This table holds formation energy, volume per atom, density and maximum atomic spin moment for 11 crystals that contain vanadium, each obtained from PBE+D3(BJ) calculations run in GPAW.

```json
[
  {"crystal": "VBiAs2Cl2", "structure": "Pm", "formation energy (eV/atom)": -0.380, "volume per atom (Å³)": 23.7, "density (g/cm³)": 5.6, "max. spin moment of an atom (μB)": 1.67},
  {"crystal": "VSnSe4", "structure": "P-3m1", "formation energy (eV/atom)": -0.445, "volume per atom (Å³)": 22.3, "density (g/cm³)": 6.0, "max. spin moment of an atom (μB)": 1.28},
  {"crystal": "VPtSe4", "structure": "P-3m1", "formation energy (eV/atom)": -0.474, "volume per atom (Å³)": 20.0, "density (g/cm³)": 7.8, "max. spin moment of an atom (μB)": 1.36},
  {"crystal": "VMoTe2Se2", "structure": "P3m1", "formation energy (eV/atom)": -0.476, "volume per atom (Å³)": 21.6, "density (g/cm³)": 7.2, "max. spin moment of an atom (μB)": 0.78},
  {"crystal": "VPtS4", "structure": "C2/m", "formation energy (eV/atom)": -0.613, "volume per atom (Å³)": 17.3, "density (g/cm³)": 6.0, "max. spin moment of an atom (μB)": 1.13},
  {"crystal": "V2W2TeS7", "structure": "P3m1", "formation energy (eV/atom)": -0.845, "volume per atom (Å³)": 17.7, "density (g/cm³)": 6.4, "max. spin moment of an atom (μB)": 0.75},
  {"crystal": "VSeS", "structure": "P6_3mc", "formation energy (eV/atom)": -0.848, "volume per atom (Å³)": 17.9, "density (g/cm³)": 5.0, "max. spin moment of an atom (μB)": 0.74},
  {"crystal": "VW3S8", "structure": "P-6m2", "formation energy (eV/atom)": -0.973, "volume per atom (Å³)": 17.2, "density (g/cm³)": 6.9, "max. spin moment of an atom (μB)": 0.72},
  {"crystal": "Hf3V2Se10", "structure": "P-3m1", "formation energy (eV/atom)": -1.025, "volume per atom (Å³)": 22.1, "density (g/cm³)": 7.2, "max. spin moment of an atom (μB)": 1.23},
  {"crystal": "Nb2VWS8", "structure": "P3m1", "formation energy (eV/atom)": -1.066, "volume per atom (Å³)": 17.9, "density (g/cm³)": 5.2, "max. spin moment of an atom (μB)": 0.81},
  {"crystal": "Zr3V2Se8S2", "structure": "P3m1", "formation energy (eV/atom)": -1.091, "volume per atom (Å³)": 21.5, "density (g/cm³)": 5.5, "max. spin moment of an atom (μB)": 1.22}
]
```

- As a rule, the entries with larger maximum atomic spin moments also show larger volumes per atom.
- VPtS4 and VSeS go against this: VPtS4 has the larger maximum atomic spin moment (1.13 μB against 0.74 μB), yet its volume per atom is smaller, 17.3 Å³ against 17.9 Å³.
- The volume per atom is largest for VBiAs2Cl2 at 23.7 Å³ and smallest for VW3S8 at 17.2 Å³.
- Mean volume per atom: 18.2 Å³ for the 6 entries that contain sulfur, 21.9 Å³ for the rest.